### Surface energy, electron affinity and ionisation energy for a set of films with (010) faces

For 8 films with (010) faces, I calculated the surface energy, electron affinity and ionisation energy with PBEsol in CP2K. The results are in the table below.

| crystal | crystal structure | film | surface energy (J/m²) | electron affinity (eV) | ionisation energy (eV) |
|---|---|---|---|---|---|
| Zn2CdO3(010) | Imm2 | 5.0 Å | 1.017 | 4.954 | 6.220 |
| NbGaO4(010) | P2/c | 16.7 Å | 1.140 | 4.790 | 7.567 |
| ZnCdO2(010) | Pmc2_1 | 12.0 Å | 0.845 | 5.240 | 5.666 |
| CdHg2Te3(010) | Imm2 | 20.7 Å | 0.183 | 4.561 | 4.867 |
| Ta2O5(010) | Cmmm | 6.6 Å | 0.804 | 3.724 | 5.622 |
| LaTaO4(010) | Cmc2_1 | 22.0 Å | 0.769 | 2.986 | 6.341 |
| HfTiO4(010) | Pc | 15.8 Å | 0.854 | 4.886 | 8.005 |
| ZnCd3Te4(010) | Cm | 9.0 Å | 0.215 | 3.454 | 5.310 |

At 1.140 J/m², the surface energy of NbGaO4(010) is the highest in the table. That of CdHg2Te3(010), at 0.183 J/m², is the lowest. There is a general tendency for the ionisation energy to be higher where the surface energy is higher. This does not hold for ZnCdO2(010) and LaTaO4(010). The surface energy of ZnCdO2(010) is higher, at 0.845 J/m² against 0.769 J/m², but its ionisation energy is lower, at 5.666 eV against 6.341 eV.